# Computed change in volume per atom, distance to the site's neighbours and density of states near the Fermi level of point defects in crystals that contain tantalum

The change in volume per atom, distance to the site's neighbours and density of states near the Fermi level given here for 10 point defects in crystals that contain tantalum were obtained by calculation, using PBE as implemented in Quantum ESPRESSO.

```
crystal  crystal structure                                           defect  change in volume (%)  mean distance to neighbours (Å)  DOS within 0.4 eV of the Fermi level (states/eV per atom)
TaW2CN2                 Cm                                          8.33% P                   2.5                            2.335                                                      0.281
Ta3NbC4              Pm-3m                       Hf-doped, cell of 32 atoms                   0.6                            2.257                                                      0.330
TaC              rock salt                        B-doped, cell of 32 atoms                   0.5                            2.247                                                      0.324
TaWN2                 Pmm2  12.5% Hf, +1% biaxial strain in the (010) plane                   0.5                            2.262                                                      0.349
Ta3Sb                Pm-3n                       Sn-doped, cell of 32 atoms                   0.1                            2.968                                                      0.513
TaN              NiAs type                        C-doped, cell of 36 atoms                   0.1                            2.203                                                      0.203
TaNbC2               P-6m2                        O-doped, cell of 32 atoms                   0.1                            2.386                                                      0.249
Ta3AlC2           P6_3/mmc                                         12.5% Zn                   0.0                            2.982                                                      0.220
Ta4NbC5             I4/mmm                                            20% N                  −0.7                            2.244                                                      0.342
TaMo                  Cmmm                                         6.25% Mn                  −0.8                            2.760                                                      0.724
```

There is no clear connection between the density of states near the Fermi level and the distance to the site's neighbours among these crystals. TaMo with 6.25% Mn has the highest density of states near the Fermi level in this set, 0.724 states/eV per atom, while C-doped TaN has the lowest, 0.203 states/eV per atom. Averaged over the 6 crystals that contain carbon, the density of states near the Fermi level is 0.291 states/eV per atom. For the remaining crystals the mean is 0.447 states/eV per atom.